For 13 crystals of four elements, the table gives the band gaps obtained from evGW0@r2SCAN calculations in VASP 6.6.1. All calculations start from structures previously relaxed with HSE06. The column of mean atomic mass needs no calculation, since it follows from the formula.

\begin{tabular}{lrr}
\hline
crystal & band gap (eV) & mean atomic mass (u) \\
\hline
In2Ag2TeSe3 (C2) & 0.747 & 101.24 \\
Ti2NiPtGe2 (P-4m2) & 0.807 & 82.46 \\
Ga4InSb4P (I-4) & 1.025 & 91.17 \\
Ti4NiPt3Ge4 (P-43m) & 1.091 & 93.83 \\
MgGa2SiAs4 (I-42m) & 1.733 & 61.44 \\
ZrGe2SnO6 (P4/mmm) & 1.815 & 45.12 \\
Al4HgAs4Se (R3m) & 2.076 & 68.72 \\
SrSc2ZrO6 (P4/mmm) & 2.375 & 36.48 \\
Zr2HfTiO8 (Cmm2) & 4.773 & 44.73 \\
BaSrSnO4 (Cmc2\_1) & 4.983 & 58.24 \\
TaNb3Ga4O16 (C2) & 5.166 & 41.44 \\
Zr2SiGeO8 (I-4m2) & 7.292 & 34.26 \\
ScGaB2O6 (R-3) & 8.088 & 23.23 \\
\hline
\end{tabular}

Of all entries, ScGaB2O6 shows the largest band gap and In2Ag2TeSe3 the smallest, with 8.088 eV and 0.747 eV respectively. In general, a higher mean atomic mass goes with a smaller band gap in this table. Compare Ti4NiPt3Ge4 and Ti2NiPtGe2. Although the mean atomic mass of Ti4NiPt3Ge4 is higher (93.83 u against 82.46 u), its band gap (1.091 eV) is larger than the 0.807 eV of Ti2NiPtGe2. Averaged over the 7 crystals that contain oxygen, the band gap comes to 4.927 eV. For the others the mean is 1.246 eV. Consider ZrGe2SnO6 and Zr2HfTiO8: the mean atomic masses are nearly equal, 45.12 u and 44.73 u, but the band gaps are 1.815 eV and 4.773 eV.